### Films with (11-20) faces that contain nitrogen: surface energy and mean nearest-neighbour distance

Calculations with MACE-MPA-0 in MACE gave the surface energy and mean nearest-neighbour distance listed here. The table holds 8 films with (11-20) faces that contain nitrogen.

| crystal | crystal structure | film | surface energy (J/m²) | mean nearest-neighbour distance (Å) |
|---|---|---|---|---|
| MgGeN2(11-20) | P3m1 | 16.0 Å | 1.19 | 1.8803 |
| B2PN(11-20) | P3m1 | 8.7 Å | 0.30 | 1.6373 |
| AlN(11-20) | wurtzite | 7.8 Å | 2.13 | 1.8559 |
| Nb2CN(11-20) | R-3m | 6.3 Å | 2.23 | 2.1057 |
| NbN(11-20) | WC type | 11.8 Å | 2.40 | 2.1735 |
| InN(11-20) | wurtzite | 3.5 Å | 1.01 | 2.0834 |
| InAlN2(11-20) | P3m1 | 6.6 Å | 1.32 | 1.9181 |
| ZnSiN2(11-20) | R3m | 6.1 Å | 1.01 | 1.7589 |

NbN(11-20) has the largest mean nearest-neighbour distance, at 2.1735 Å. B2PN(11-20) has the smallest, at 1.6373 Å. As a rule, a higher surface energy comes with a larger mean nearest-neighbour distance. The rule is not strict. The tendency does not hold for AlN(11-20) and InN(11-20). The surface energy is 2.13 J/m² for AlN(11-20) and 1.01 J/m² for InN(11-20). The mean nearest-neighbour distance is 1.8559 Å for AlN(11-20) and 2.0834 Å for InN(11-20), so smaller for AlN(11-20).